The table holds 15 point defects in crystals that contain palladium. It lists their change in volume per atom and distance to the site's neighbours. UPET 0.3.1 was used to compute these with PET-MAD-S 1.6.

```
crystal,crystal structure,defect,change in volume (%),mean distance to neighbours (Å)
Pd2As,P-62m,16.7% Ge,-0.8,2.6204
Ba2Pd4BiAs3,I4mm,12.5% Cu,-0.6,2.5578
AuPd,P4/nmm,"Cu-doped, cell of 32 atoms",-0.6,2.7821
Al2AgPd,Heusler,6.25% Si,-0.1,2.6894
Pd3Pt3Si2Ge,Amm2,16.7% Cd,0.5,2.8687
ZnAl6Pd,Pmmm,16.7% Au,0.6,2.7704
InPd5P,P4/mmm,25% As,1.0,2.4797
PdPtTe2,Pmmm,12.5% Ag,1.3,2.7464
Ti2ZnPd,P4mm,"In-doped, cell of 32 atoms",1.5,2.9373
PdPt2IrSi4,Pm,25% Ge,2.4,2.6303
NiPdSi2,P2_1/m,"Sb-doped, cell of 32 atoms",2.5,2.5666
CdPd5As,P4/mmm,"Pb-doped, cell of 28 atoms",2.8,2.6492
CaPdBN,P4/nmm,"S-doped, cell of 32 atoms",3.1,1.8839
Pd2Pt,P-3m1,25% Pb,4.0,2.8273
PdPtSiGe,Pmn2_1,25% Bi,7.1,2.8945
```

There is no clear trend of the change in volume per atom with the distance to the site's neighbours in this table. Pd2As with 16.7% Ge and PdPt2IrSi4 with 25% Ge have nearly the same distance to the site's neighbours, 2.6204 Å and 2.6303 Å. Their change in volume per atom differs clearly, −0.8 % against 2.4 %. The distance to the site's neighbours ranges from 1.8839 Å to 2.9373 Å. The low end is S-doped CaPdBN. The high end is In-doped Ti2ZnPd.